This entry records mean nearest-neighbour distance and formation energy of 8 crystals of space group R3m. The values were calculated with PBEsol, using the unnamed plane-wave code.

| crystal | mean nearest-neighbour distance (Å) | formation energy (eV/atom) |
|---|---|---|
| AlSbO3 | 1.898 | -2.13 |
| AlGaIn2Cd2O8 | 2.016 | -1.74 |
| Ga3B2Sb5 | 2.433 | 0.23 |
| Si5GeSn2 | 2.423 | 0.12 |
| HfWSnC | 2.357 | -0.32 |
| Au2BiCl | 2.505 | 0.14 |
| GdB3C3 | 1.664 | -0.12 |
| Hf2PC | 2.237 | -0.45 |

In most pairs of crystals, the one with the higher formation energy also had the larger mean nearest-neighbour distance. GdB3C3 and AlGaIn2Cd2O8 did not fit the tendency. GdB3C3 had the higher formation energy, -0.12 eV/atom against -1.74 eV/atom, and still the smaller mean nearest-neighbour distance, 1.664 Å against 2.016 Å. The mean nearest-neighbour distance ranged from 1.664 Å for GdB3C3 to 2.505 Å for Au2BiCl.